Mean nearest-neighbour distance, density and band gap of crystals of space group Cm

The following table gives calculated mean nearest-neighbour distance, density and band gap for 17 crystals of space group Cm. The calculations used PW91 and were carried out in SIESTA.

| crystal | mean nearest-neighbour distance (Å) | density (g/cm³) | band gap (eV) |
|---|---|---|---|
| Zr3Hf2TiN4 | 2.19 | 8.7 | 0.0 |
| Zr3HfTi2N4 | 2.16 | 7.4 | 0.0 |
| La6MgPb | 3.45 | 6.5 | 0.0 |
| Hf2TiVO8 | 1.90 | 6.0 | 0.6 |
| ScIn3O6 | 2.10 | 6.0 | 1.4 |
| Zr4Si5Ge3 | 2.62 | 5.7 | 0.0 |
| ZnBe2Cd4HgSe8 | 2.45 | 5.5 | 0.8 |
| Cd4Te3Se | 2.78 | 5.5 | 0.4 |
| BaPbSO5 | 1.84 | 5.4 | 3.2 |
| SiGe5Sn6 | 2.62 | 5.1 | 0.0 |
| ScGa3O6 | 1.91 | 5.0 | 2.4 |
| Si5Ge5Sn2 | 2.49 | 4.2 | 0.0 |
| Al4Ga2As5P | 2.46 | 3.9 | 1.1 |
| Mg3CdO4 | 2.03 | 3.8 | 1.8 |
| ScAl3O6 | 1.83 | 3.5 | 4.1 |
| AlBN2 | 1.60 | 3.1 | 2.3 |
| Li4SiGeO6 | 1.78 | 2.9 | 3.9 |

A clean group trend appears in ScAl3O6 4.1 eV, ScGa3O6 2.4 eV, ScIn3O6 1.4 eV: as one element moves down its group, the band gap falls step by step. The table shows an inverse tendency between mean nearest-neighbour distance and band gap. A larger mean nearest-neighbour distance mostly comes with a smaller band gap.

A counterexample: Cd4Te3Se (mean nearest-neighbour distance 2.78 Å, band gap 0.4 eV) and Zr3Hf2TiN4 (mean nearest-neighbour distance 2.19 Å, band gap 0.0 eV). The mean nearest-neighbour distance of Cd4Te3Se is larger, yet its band gap is larger. ScIn3O6 and Hf2TiVO8 form a further exception. ScIn3O6 has 2.10 Å for its mean nearest-neighbour distance and Hf2TiVO8 has 1.90 Å, so the mean nearest-neighbour distance of ScIn3O6 is larger. Even so, ScIn3O6 has a band gap of 1.4 eV, which is larger than the 0.6 eV of Hf2TiVO8. The 7 crystals that contain oxygen have a mean band gap of 2.5 eV. The others average 0.5 eV. Compare Hf2TiVO8 (mean nearest-neighbour distance 1.90 Å) with ScGa3O6 (mean nearest-neighbour distance 1.91 Å). The mean nearest-neighbour distance is nearly the same, yet the band gap is 0.6 eV in one case and 2.4 eV in the other.

Band gaps from PW91 usually come out below the measured ones. These results do not establish that each crystal can be made. Some of them exist only as calculated structures.